**Calculated density of states near the Fermi level and work function of films with (11-20) faces**

This table covers 13 films with (11-20) faces. The density of states near the Fermi level and work function shown for each were computed with BLYP, and the runs were done in SIESTA. We took the structures as relaxed with PBEsol and did not relax them again.

| crystal | crystal structure | film | DOS within 0.2 eV of the Fermi level (states/eV per atom) | work function (eV) |
|---|---|---|---|---|
| SnGeSiC(11-20) | R3m | 5.6 Å | 0.43 | 4.380 |
| Co2AsI(11-20) | P-6m2 | 7.2 Å | 1.22 | 3.963 |
| NiCuTeSe(11-20) | R3m | 5.5 Å | 0.58 | 3.945 |
| TiTaCN(11-20) | R3m | 4.6 Å | 0.49 | 3.271 |
| Ti4C3N(11-20) | R-3m | 6.0 Å | 0.47 | 2.973 |
| ScB2(11-20) | P6/mmm | 10.9 Å | 0.38 | 3.139 |
| CoCuSi4(11-20) | R-3m | 3.9 Å | 0.38 | 4.014 |
| TaNbC2(11-20) | P-6m2 | 3.7 Å | 0.30 | 3.436 |
| RuMo(11-20) | WC type | 5.5 Å | 1.19 | 3.637 |
| PdPtBiSb(11-20) | P3m1 | 6.3 Å | 0.52 | 4.105 |
| HfMoN2(11-20) | P-6m2 | 7.4 Å | 0.70 | 3.317 |
| TaNbN(11-20) | P3m1 | 6.2 Å | 0.73 | 2.894 |
| NiCu(11-20) | R-3m | 3.7 Å | 0.98 | 3.988 |

Across the table, the density of states near the Fermi level does not follow the work function in any obvious way. Of all the crystals listed, Co2AsI(11-20) has the highest density of states near the Fermi level (1.22 states/eV per atom) and TaNbC2(11-20) the lowest (0.30 states/eV per atom).